**Computed distance to the site's neighbours and change in volume per atom of point defects in crystals that contain tin**

All 13 point defects in crystals that contain tin in the table were run through MACE with MACE-MPA-0 to obtain their distance to the site's neighbours and change in volume per atom.

```
crystal	crystal structure	defect	mean distance to neighbours (Å)	change in volume (%)
Ag6SnSb	Pmm2	In-doped, cell of 32 atoms	3.011	-0.32
SnTe	Immm	Al-doped, −2% biaxial strain in the (110) plane, cell of 32 atoms	2.991	-0.79
CuAg2Sn	Pmm2	25% As	2.890	-1.73
Cu2ZnSnSe4	I-4	I-doped, cell of 40 atoms	2.830	1.67
MgSnAs2	R3m	25% In	2.672	1.56
SiGe2Sn	P3m1	Sb-doped, +2% biaxial strain in the (0001) plane, cell of 36 atoms	2.638	-0.13
Si7Sn	P-43m	Sb-doped, cell of 32 atoms	2.580	-0.27
Si2GeSn2	Imm2	12.5% As	2.532	0.58
Si2GeSn	Pmm2	Mn-doped, cell of 32 atoms	2.448	0.67
Si4Ge3Sn	Cm	Ga-doped, cell of 32 atoms	2.434	-1.36
HfGe2SnO8	I-4	Sb-doped, cell of 48 atoms	1.981	2.53
Si2Ge3SnN8	Pm	6.25% C	1.920	0.80
TiSnO4	F-43m	Al-doped, cell of 24 atoms	1.755	-1.04
```

Sb-doped HfGe2SnO8 has the largest change in volume per atom of the set, 2.53 %, while the smallest change in volume per atom is that of CuAg2Sn with 25% As, −1.73 %. No clear relation between change in volume per atom and distance to the site's neighbours shows up in this table.